**Calculated lattice parameter c, minimum optical phonon frequency, maximum zone-centre phonon frequency without LO shift and volume per atom of crystals with the wurtzite structure**

Calculations were carried out with the unnamed code at the r2SCAN+D3(BJ)-ATM level for 7 crystals with the wurtzite structure. The lattice parameter c, minimum optical phonon frequency, maximum zone-centre phonon frequency without LO shift and volume per atom obtained are listed below.

```
crystal   c (Å)  min. optical phonon at Γ (cm⁻¹)  max. phonon at Γ, no LO shift (cm⁻¹)  volume per atom (Å³)
InAs     7.0557                            41.12                                215.40                  28.2
CdS      6.7415                            41.05                                300.04                  25.1
MgS      6.4249                            91.54                                346.91                  22.4
AlAs     6.5656                            75.58                                368.55                  22.6
AlP      6.3326                           110.19                                443.58                  20.4
AlN      4.9656                           249.44                                744.60                  10.3
BN       4.2016                           487.72                               1148.06                   5.9
```

The lattice parameter c and the volume per atom place the crystals in the same order throughout. A continuous increase of the volume per atom is found in the series AlN 10.3 Å³, AlP 20.4 Å³, AlAs 22.6 Å³, where one element is successively replaced by the one below it in the same group.